# Elemental crystals: volume per atom and density

For 14 elemental crystals we have calculated the volume per atom and density with revPBE, and the runs were done in VASP. The results are tabulated below.

```
crystal  structure  volume per atom (Å³)  density (g/cm³)
Na           Pm-3m                 42.35              0.9
Hf             bcc                 22.69             13.1
Pd             bcc                 15.79             11.2
As             hcp                 19.54              6.4
Ga            Cmce                 20.93              5.5
Cr           Pm-3n                 11.87              7.3
Cu        I4_1/amd                 13.62              7.7
B            Pm-3m                  6.77              2.7
Sn             bcc                 28.21              7.0
Os           Pm-3m                 16.85             18.7
Te         diamond                 47.71              4.4
Sn            C2/m                 28.50              6.9
Si             hcp                 14.46              3.2
Si             P-1                 14.77              3.2
```

Volume per atom and density do not appear to be connected in any clear way across these crystals. Density = mean atomic mass / volume per atom. Taking mass in u and volume in Å³, the factor 1.6605 gives g/cm³. The volume per atom is largest for Te (47.71 Å³) and smallest for B (6.77 Å³).